The table below lists maximum atomic spin moment and density of states near the Fermi level for 14 films that contain cobalt, all calculated at the r2SCAN level with VASP. All structures come from an earlier relaxation with PBEsol.

| crystal | crystal structure | film | max. spin moment of an atom (μB) | DOS within 0.2 eV of the Fermi level (states/eV per atom) |
|---|---|---|---|---|
| CsCoCuS2(100) | I-4m2 | 7.7 Å | 2.3 | 0.3 |
| CoNiSi2(110) | Pmm2 | 6.5 Å | 0.7 | 0.5 |
| SrCo2P2(101) | I4/mmm | 10.6 Å | 0.2 | 0.5 |
| AlFe3Co2(110) | P4/mmm | 7.9 Å | 3.1 | 0.7 |
| CoCu2(001) | I4/mmm | 11.0 Å | 1.9 | 0.7 |
| Fe2Co2NiPt(010) | Amm2 | 7.3 Å | 3.2 | 0.7 |
| AlCoNiRu(110) | F-43m | 6.1 Å | 1.8 | 0.8 |
| Co4Rh(110) | I4/m | 11.9 Å | 2.2 | 0.8 |
| Co2NiPd(110) | Pmmm | 6.2 Å | 2.1 | 0.8 |
| CoNiCu(100) | – | 12 Å, Co at the surface | 2.0 | 0.8 |
| Co3Pd2Ir(100) | – | 8 Å, Ir at the surface | 2.2 | 0.8 |
| Ti2Co(100) | I4/mmm | 11.8 Å | 1.2 | 0.8 |
| Fe2CoNi(110) | Pmmm | 6.1 Å | 3.0 | 1.0 |
| Co3Ru(0001) | P6_3/mmc | 6.0 Å | 1.9 | 1.0 |

At 3.2 μB, the maximum atomic spin moment of Fe2Co2NiPt(010) is the largest in the set, while SrCo2P2(101) comes lowest with 0.2 μB. No clear connection between maximum atomic spin moment and density of states near the Fermi level appears in these results. For the rest of the table the mean maximum atomic spin moment is 1.7 μB, whereas the 3 crystals that contain iron average 3.1 μB.